Crystals of space group P3m1 that contain bromine: mean nearest-neighbour distance, formation energy, lattice parameter c and Fermi velocity

For 7 crystals of space group P3m1 that contain bromine, mean nearest-neighbour distance, formation energy, lattice parameter c and Fermi velocity were calculated with PBE using VASP 6.6.1. The results are listed below.

```json
[
  {"crystal": "Hg2SbBr", "mean nearest-neighbour distance (Å)": 2.871, "formation energy (eV/atom)": -0.11, "c (Å)": 7.73, "mean Fermi velocity (×10⁵ m/s)": 6.52},
  {"crystal": "Hg2PBr", "mean nearest-neighbour distance (Å)": 2.733, "formation energy (eV/atom)": 0.02, "c (Å)": 7.44, "mean Fermi velocity (×10⁵ m/s)": 6.10},
  {"crystal": "NiHgAsBr", "mean nearest-neighbour distance (Å)": 2.402, "formation energy (eV/atom)": -0.15, "c (Å)": 7.96, "mean Fermi velocity (×10⁵ m/s)": 5.55},
  {"crystal": "CoNiPBr", "mean nearest-neighbour distance (Å)": 2.244, "formation energy (eV/atom)": 0.01, "c (Å)": 7.20, "mean Fermi velocity (×10⁵ m/s)": 3.04},
  {"crystal": "CoHgAsBr", "mean nearest-neighbour distance (Å)": 2.396, "formation energy (eV/atom)": -0.07, "c (Å)": 8.24, "mean Fermi velocity (×10⁵ m/s)": 2.67},
  {"crystal": "Ni2BrN", "mean nearest-neighbour distance (Å)": 1.987, "formation energy (eV/atom)": 0.25, "c (Å)": 6.19, "mean Fermi velocity (×10⁵ m/s)": 2.22},
  {"crystal": "Cu2BrN", "mean nearest-neighbour distance (Å)": 2.055, "formation energy (eV/atom)": 0.43, "c (Å)": 6.82, "mean Fermi velocity (×10⁵ m/s)": 2.10}
]
```

Fermi velocity generally follows mean nearest-neighbour distance: crystals whose mean nearest-neighbour distance is larger mostly have a higher Fermi velocity. An exception: CoHgAsBr has a mean nearest-neighbour distance of 2.396 Å against 2.244 Å for CoNiPBr, so the larger value, but a Fermi velocity of 2.67 ×10⁵ m/s against 3.04 ×10⁵ m/s, which is lower. Fermi velocity is highest for Hg2SbBr (6.52 ×10⁵ m/s) and lowest for Cu2BrN (2.10 ×10⁵ m/s). NiHgAsBr and CoHgAsBr have nearly the same mean nearest-neighbour distance, 2.402 Å and 2.396 Å, but clearly different Fermi velocity: 5.55 ×10⁵ m/s against 2.67 ×10⁵ m/s. The 4 crystals that contain mercury have a mean Fermi velocity of 5.21 ×10⁵ m/s. The others average 2.45 ×10⁵ m/s.